For 11 crystals with the rock-salt structure I computed the heat capacity at 300 K and Young's modulus using LDA as implemented in VASP. The values are collected below.

| crystal | isobaric heat capacity at 300 K (J/(K·mol of atoms)) | Young's modulus (GPa) |
|---|---|---|
| LiI | 25.6 | 42.2 |
| SnTe | 25.4 | 80.5 |
| PbSe | 25.3 | 80.8 |
| AgCl | 25.2 | 25.3 |
| SrTe | 24.9 | 58.8 |
| SrSe | 24.6 | 78.0 |
| ScSe | 24.4 | 125.5 |
| CaSe | 24.1 | 92.5 |
| ScAs | 23.5 | 150.0 |
| CaO | 21.1 | 216.4 |
| TaC | 18.6 | 580.2 |

On the whole, the Young's modulus is lower where the heat capacity at 300 K is higher. Compare SnTe with AgCl: the first has the higher heat capacity at 300 K (25.4 J/(K·mol of atoms) against 25.2 J/(K·mol of atoms)) and still the higher Young's modulus (80.5 GPa against 25.3 GPa).